This table collects PET-MAD-S 1.6+D3(BJ) results for the density, isotopically pure lattice thermal conductivity at 300 K and volume per atom of 10 crystals that contain magnesium. I performed the calculations with UPET 0.3.1.

| crystal | structure | density (g/cm³) | lattice thermal conductivity at 300 K, single isotopes (W/(m K)) | volume per atom (Å³) |
|---|---|---|---|---|
| Mg2Cd3Te5 | R3m | 5.009 | 4.1 | 33.9 |
| MgZnSe2 | P3m1 | 4.263 | 16.8 | 24.1 |
| MgTe | R3m | 3.807 | 11.1 | 33.1 |
| MgTe | wurtzite | 3.803 | 13.2 | 33.2 |
| MgO | rock salt | 3.661 | 72.8 | 9.1 |
| MgTe | P4_2/mnm | 3.646 | 5.4 | 34.6 |
| MgSe | P4_2/mnm | 3.172 | 8.8 | 27.0 |
| MgCO3 | R-3c | 3.050 | 18.5 | 9.2 |
| MgO | P4_2/mnm | 2.741 | 84.1 | 12.2 |
| MgS | P4_2/mnm | 2.008 | 17.8 | 23.3 |

- Of all entries, MgO (P4_2/mnm) has the highest isotopically pure lattice thermal conductivity at 300 K (84.1 W/(m K)) and Mg2Cd3Te5 the lowest (4.1 W/(m K)).
- Crystals with a higher isotopically pure lattice thermal conductivity at 300 K tend to have a smaller volume per atom.
- Compare MgTe (wurtzite) and MgSe. The isotopically pure lattice thermal conductivity at 300 K of MgTe (wurtzite) is higher (13.2 W/(m K) against 8.8 W/(m K)), but its volume per atom is larger (33.2 Å³ against 27.0 Å³), contrary to the tendency.
- Among the crystals, 3 contain oxygen. Their mean isotopically pure lattice thermal conductivity at 300 K is 58.5 W/(m K), compared with 11.0 W/(m K) for the others.